**Results for crystals that contain carbon: formation energy, minimum direct gap and density**

For 17 crystals that contain carbon, the formation energy, minimum direct gap and density were calculated with PBE, using SIESTA, and are collected in the following table.

```
crystal	structure	formation energy (eV/atom)	minimum direct gap (eV)	density (g/cm³)
SiCO4	C2	-1.92	4.6	2.2
Li2CO3	C2/m	-1.83	4.6	2.3
Na2CO3	C2/m	-1.78	3.9	2.4
SiCO4	P2_1	-1.77	6.5	2.7
Si2SnCO8	Cmmm	-1.27	1.5	4.6
Na4SiCS6	C2	-0.83	1.8	2.0
CO2	P6_222	-0.67	6.1	2.9
CsLu2AsC	P4mm	-0.45	0.8	5.8
TiC	zinc blende	-0.24	0.5	3.7
Cu4SiCS6	C2	-0.14	0.9	3.7
Ti3SiC4	P-43m	-0.11	0.6	3.6
HfSiC2	R3m	-0.06	1.3	7.2
ZrSiC2	R3m	-0.01	1.0	4.4
Cs4AuRhC4	P-3m1	0.02	0.9	4.8
Cs4AgRhC4	P-3m1	0.11	1.0	4.3
Si3Ge3SnC	Cm	0.19	0.3	4.4
SiC	Imm2	0.35	1.2	3.0
```

A tendency can be seen for the formation energy to be lower where the minimum direct gap is larger. An exception is seen with SiC and TiC: SiC has the larger minimum direct gap (1.2 eV against 0.5 eV), yet its formation energy (0.35 eV/atom) is higher than that of TiC (-0.24 eV/atom). Averaged over the 6 crystals that contain oxygen, the minimum direct gap comes to 4.5 eV. The other crystals give a mean of 0.9 eV. The largest minimum direct gap in the table is found for SiCO4 (P2_1) (6.5 eV), and the smallest for Si3Ge3SnC (0.3 eV).

It should be borne in mind that PBE usually gives slightly larger volumes than measured, and therefore slightly low densities.